For 9 crystals that contain indium, the heat capacity at 300 K, bulk modulus and shear modulus were calculated with r2SCAN using VASP 6.6.1. The values are given below.

```
crystal	isobaric heat capacity at 300 K (J/(K·mol of atoms))	bulk modulus (GPa)	shear modulus (GPa)
ScInTe2 (R-3m)	25.38	34.13	22.78
In2SbAs (R3m)	24.09	48.87	24.60
In2Pd (antifluorite)	25.16	89.62	27.03
InAs (wurtzite)	23.83	57.08	28.16
InNiSn (half-Heusler)	24.87	96.29	44.86
In2Ru (Fddd)	24.69	129.83	54.20
Sc3InO (Pm-3m)	23.19	105.58	66.27
GaInN2 (Cm)	18.70	161.98	77.71
Ga3InN4 (Cm)	18.19	177.38	91.89
```

Where a crystal has a higher heat capacity at 300 K than another, its shear modulus is in most cases lower. Exceptions exist, such as InNiSn compared with In2SbAs. The heat capacity at 300 K of InNiSn (24.87 J/(K·mol of atoms)) is higher than that of In2SbAs (24.09 J/(K·mol of atoms)), but its shear modulus (44.86 GPa) is higher than 24.60 GPa.

This is also observed for In2Ru and InAs. Here, In2Ru is found to have the higher heat capacity at 300 K of the two (24.69 J/(K·mol of atoms), against 23.83 J/(K·mol of atoms) for InAs), but a shear modulus of 54.20 GPa, which is higher than the 28.16 GPa of InAs. The lowest heat capacity at 300 K is obtained for Ga3InN4 (18.19 J/(K·mol of atoms)) and the highest heat capacity at 300 K for ScInTe2 (25.38 J/(K·mol of atoms)).